We start from 19 crystals that contain zinc. For each of them the table gives the mean nearest-neighbour distance, density and net spin moment per atom, calculated at the PBEsol level with SIESTA 5.4.2.

```
crystal         structure  mean nearest-neighbour distance (Å)  density (g/cm³)  net moment per atom (μB)
MnZnCdS3             Imm2                                 2.38            4.259                      0.00
Mn2ZnS4            spinel                                 2.30            4.426                      0.59
Mn2ZnSe4           spinel                                 2.48            5.508                      1.13
Zn5NiO6              P3m1                                 1.96            5.718                      0.17
Zn5CuO6              P3m1                                 1.96            5.756                      0.00
ZnCdNiO3             Imm2                                 1.99            6.146                      0.34
Mn2ZnTe4           spinel                                 2.67            6.156                      1.12
ZnCoCu4Pb2Se8        Amm2                                 2.42            6.274                      0.12
Sr2ZnReO6           Fm-3m                                 2.10            7.016                      0.09
ZnNi3O4             Pm-3m                                 2.08            7.078                      0.43
ZnCuO2             P4/mmm                                 2.10            7.143                      0.00
LaMnZn2            P4/mmm                                 2.75            7.448                      0.81
NbV2Zn               Ama2                                 2.47            7.576                      0.00
MnZn            CsCl type                                 2.54            7.940                      1.39
MnZn3          Cu3Au type                                 2.64            8.017                      0.61
MnZn3                Cmmm                                 2.63            8.048                      0.63
Mn3Zn2Ag             Cmmm                                 2.64            8.120                      1.66
ZnCo3C              Pm-3m                                 2.00            8.425                      0.16
Zn2CrAu            P4/mmm                                 2.65           10.930                      0.85
```

In the series Mn2ZnS4 0.59 μB, Mn2ZnSe4 1.13 μB, Mn2ZnTe4 1.12 μB, one element moves down its group of the periodic table, but the net spin moment per atom neither rises nor falls all the way. Crystals with a larger net spin moment per atom mostly have a larger mean nearest-neighbour distance as well, although this is a tendency rather than a strict rule. The tendency does not hold for ZnCdNiO3 and NbV2Zn. The net spin moment per atom of ZnCdNiO3 is larger, 0.34 μB against 0.00 μB, but its mean nearest-neighbour distance, 1.99 Å, is smaller than that of NbV2Zn, 2.47 Å. Among the crystals that contain manganese, 9 in number, the net spin moment per atom averages 0.88 μB. The other crystals average 0.22 μB.